Point defects in crystals that contain hafnium compared by maximum shift of a host atom and outward shift of the neighbours

The table below gives the maximum shift of a host atom and outward shift of the neighbours of 10 point defects in crystals that contain hafnium, calculated with PBE+D3(BJ) in GPAW.

```
crystal,crystal structure,defect,max. shift of a host atom (Å),mean outward shift of neighbours (Å)
ZrHfSe2S2,P-3m1,"Zr-on-Hf antisite, cell of 24 atoms",0.0,0.012
ZrHf2Se6,P-3m1,"Hf-on-Zr antisite, cell of 36 atoms",0.0,-0.012
HfTiSeS3,P3m1,"S vacancy (site 2 of 3), cell of 23 atoms",0.0,0.036
Hf2TeSe2S,P3m1,"Se-on-Te antisite, cell of 24 atoms",0.0,-0.041
HfSnS4,P3m1,"Sn-on-Hf antisite, cell of 24 atoms",0.0,0.029
HfSiTe,P4/nmm,"Hf vacancy, cell of 23 atoms",0.1,-0.061
HfTiN2Cl2,Pmm2,"Cl vacancy (next to 2 Ti), cell of 23 atoms",0.2,0.146
HfTeS,P3m1,"S vacancy, cell of 26 atoms",0.3,0.293
HfSnTe2Se2,Pm,"Sn-on-Te antisite (next to 2 Hf and 1 Sn), cell of 24 atoms",0.9,-0.148
HfSnSe2S2,P3m1,"Sn vacancy, cell of 23 atoms",1.7,0.120
```

Knowing the maximum shift of a host atom of a crystal here tells you little about its outward shift of the neighbours. It helps to group the crystals. Those that contain tin, 3 in all, have a mean maximum shift of a host atom of 0.9 Å, while the others come to 0.1 Å.